Calculations with PET-MAD-S 1.6 in UPET give the mean nearest-neighbour distance and surface energy of the 8 films with (110) faces collected in the table.

<table>
<tr><th>crystal</th><th>crystal structure</th><th>film</th><th>mean nearest-neighbour distance (Å)</th><th>surface energy (J/m²)</th></tr>
<tr><td>W2MoSi6(110)</td><td>Fmmm</td><td>7.8 Å</td><td>2.4530</td><td>2.52</td></tr>
<tr><td>NbP(110)</td><td>I4_1md</td><td>4.7 Å</td><td>2.4929</td><td>2.10</td></tr>
<tr><td>VAl(110)</td><td>P4/mmm</td><td>15.1 Å</td><td>2.6183</td><td>1.92</td></tr>
<tr><td>Pt4Ru(110)</td><td>I4/mmm</td><td>5.9 Å</td><td>2.6618</td><td>2.20</td></tr>
<tr><td>Li2Au5(110)</td><td>C2/m</td><td>8.0 Å</td><td>2.6744</td><td>1.05</td></tr>
<tr><td>TiAl(110)</td><td>P4/mmm</td><td>6.0 Å</td><td>2.7796</td><td>1.93</td></tr>
<tr><td>LiMgSn(110)</td><td>half-Heusler</td><td>11.2 Å</td><td>2.8062</td><td>0.27</td></tr>
<tr><td>Ca2AuBi(110)</td><td>Heusler</td><td>10.6 Å</td><td>3.1328</td><td>0.58</td></tr>
</table>

As a rule, though not always, the crystals whose surface energy is higher are those whose mean nearest-neighbour distance is smaller. Compare Pt4Ru(110) with NbP(110). The surface energy of Pt4Ru(110) is 2.20 J/m², that of NbP(110) 2.10 J/m², and yet the mean nearest-neighbour distance of Pt4Ru(110) (2.6618 Å) is larger than that of NbP(110) (2.4929 Å). Of all the crystals listed, Ca2AuBi(110) has the largest mean nearest-neighbour distance (3.1328 Å) and W2MoSi6(110) the smallest (2.4530 Å).